## Crystals of four elements compared by band gaps

The table lists the band gaps of 7 crystals of four elements, calculated with WC in GPAW 26.7.0. The calculations start from structures that had already been relaxed with PBE. The mean atomic mass is not a calculated result. It follows from the chemical formula.

```
crystal,mean atomic mass (u),band gap (eV)
NiPd3Pt2Si3 (Amm2),94.7,0.0
AlFeBi2O6 (Amm2),59.7,0.9
ZrHfSi2O8 (Pm),37.8,2.2
CsRbGeF6 (P3m1),45.0,5.8
ZnCd2SeS2 (P3m1),72.2,0.5
Ca2ZrHfO6 (P4/mmm),44.6,3.4
ScAlGa2O6 (R3),30.7,3.7
```

For most crystals, the larger the band gap, the lower the mean atomic mass. Compare CsRbGeF6 and ZrHfSi2O8. With 5.8 eV, the band gap of CsRbGeF6 is larger than the 2.2 eV of ZrHfSi2O8, yet its mean atomic mass, 45.0 u, is higher than 37.8 u. No crystal in the table exceeds the band gap of CsRbGeF6, 5.8 eV, and none falls below that of NiPd3Pt2Si3, 0.0 eV.

The band gaps from WC are typically underestimated compared with measurements.